**Crystals of the CsCl type: lattice parameter a and elastic constant C11**

The values in the following table are the lattice parameter a and elastic constant C11 of 11 crystals of the CsCl type. I obtained them from PET-MAD-S 1.6 calculations carried out in UPET. I did not calculate the mean atomic mass: it follows from the formula alone.

```
crystal  a (Å)  C11 (GPa)  mean atomic mass (u)
OsSi     2.931        441                109.16
TiOs     3.089        404                119.05
TiZn     3.129        123                 56.62
CdCu     3.155        106                 87.98
CuHg     3.188        110                132.07
ZrOs     3.272        327                140.73
CdAg     3.348         77                110.14
LiMg     3.430         35                 15.62
LuAg     3.522        103                141.42
LiPb     3.545         47                107.07
KBr      3.985         42                 59.50
```

On the whole, the lattice parameter a is smaller where the elastic constant C11 is higher. ZrOs has a higher elastic constant C11 than CdCu (327 GPa against 106 GPa), yet its lattice parameter a is larger: 3.272 Å against 3.155 Å. LiPb and LiMg depart from the tendency as well. Although LiPb has the higher elastic constant C11 of the two (47 GPa versus 35 GPa), its lattice parameter a (3.545 Å) is larger than that of LiMg (3.430 Å).